Crystals that contain hafnium, calculated density and volume per atom

Calculations with PBE in VASP 6.6.1 gave density and volume per atom for 12 crystals that contain hafnium, as tabulated below. The mean atomic mass needs no calculation. It is fixed by the formula.

```
crystal  structure  density (g/cm³)  volume per atom (Å³)  mean atomic mass (u)
HfTi2S4      P-3m1             4.99                  19.1                    57
Na3ZrHf      Pm-3m             3.62                  31.0                    68
ZrHf2S6      P-31m             4.71                  25.1                    71
ZrHf2C3       Immm            10.55                  12.7                    81
Hf3C4         Cmmm             9.71                  14.2                    83
Hf4F3        P-3m1            10.66                  17.2                   110
Hf2TaN2       R-3m            13.35                  14.1                   113
Hf3NbO      P4/mmm            12.41                  17.2                   129
Hf4C        P6/mmm             9.38                  25.7                   145
CaHf4       P6/mmm             8.00                  31.3                   151
Hf5F         P-43m            10.37                  24.3                   152
Hf3Te       I4/mmm            12.50                  22.0                   166
```

The largest volume per atom in the table belongs to CaHf4 at 31.3 Å³, the smallest to ZrHf2C3 at 12.7 Å³. Density generally runs against volume per atom: crystals whose volume per atom is larger mostly have a lower density. An exception: Hf3Te has a volume per atom of 22.0 Å³ against 14.2 Å³ for Hf3C4, so the larger value, but a density of 12.50 g/cm³ against 9.71 g/cm³, which is higher. Density is mean atomic mass over volume per atom. For Hf3Te the volume per atom is larger than for Hf3C4, but the mean atomic mass is higher as well, 166 u against 83 u. That makes Hf3Te the denser of the two. For Na3ZrHf and CaHf4, volume per atom is nearly equal at 31.0 Å³ and 31.3 Å³, while density differs clearly, 3.62 g/cm³ against 8.00 g/cm³.